## Calculated gap between filled and empty levels and distance to the site's neighbours, point defects in crystals that contain tungsten

This table holds gap between filled and empty levels and distance to the site's neighbours of 8 point defects in crystals that contain tungsten. None of it is measured. I calculated everything with HSE06 in the unnamed plane-wave code.

| crystal | crystal structure | defect | gap between filled and empty levels (eV) | mean distance to neighbours (Å) |
|---|---|---|---|---|
| CaWO4 | I4_1/a | Ba-doped, cell of 24 atoms | 5.949 | 2.6596 |
| WSi2 | P6_222 | Al-doped, cell of 27 atoms | 0.000 | 2.6321 |
| SrWO4 | I4_1/a | 10% Lu | 0.069 | 2.3983 |
| AlWO4 | C2/m | Br-doped, cell of 36 atoms | 1.050 | 2.3670 |
| ZnWO4 | P2/c | Ag-doped, cell of 24 atoms | 1.552 | 2.2391 |
| BaWO4 | I4_1/a | S-doped, cell of 24 atoms | 4.749 | 2.1908 |
| MgWO4 | P2/c | Cu-doped, cell of 24 atoms | 3.136 | 2.1001 |
| WO3 | P6/mmm | 11.1% Ag | 0.000 | 1.9365 |

The distance to the site's neighbours ranges from 1.9365 Å for WO3 with 11.1% Ag to 2.6596 Å for Ba-doped CaWO4. The gap between filled and empty levels and the distance to the site's neighbours show no clear connection here.